Sheets that contain mercury: energy above the bulk, layer spacing and mean nearest-neighbour distance

This table holds 6 sheets that contain mercury. For each one it gives the energy above the bulk, layer spacing and mean nearest-neighbour distance, as calculated with PBE+D3(BJ) in Quantum ESPRESSO.

```
crystal	form	energy above the bulk (J/m²)	layer spacing (Å)	mean nearest-neighbour distance (Å)
Hg2GeO4	2 layers	0.7	3.207	1.85
HgPBr	3 layers	0.4	5.144	2.38
HgPbTe2	2 layers	0.4	8.303	2.90
HgI2	5 layers	0.2	6.179	2.84
CdHgBr4	2 layers	0.2	6.326	2.81
CdHgCl4	2 layers	0.2	5.876	2.66
```

In most cases, a crystal with a larger layer spacing also has a larger mean nearest-neighbour distance. This is a tendency, not a law. Among the departures from this tendency is CdHgBr4. Its layer spacing of 6.326 Å exceeds the 6.179 Å of HgI2, whereas its mean nearest-neighbour distance (2.81 Å) is smaller than the 2.84 Å found for HgI2. HgPbTe2 has the largest layer spacing in the table, 8.303 Å. Hg2GeO4 has the smallest, 3.207 Å.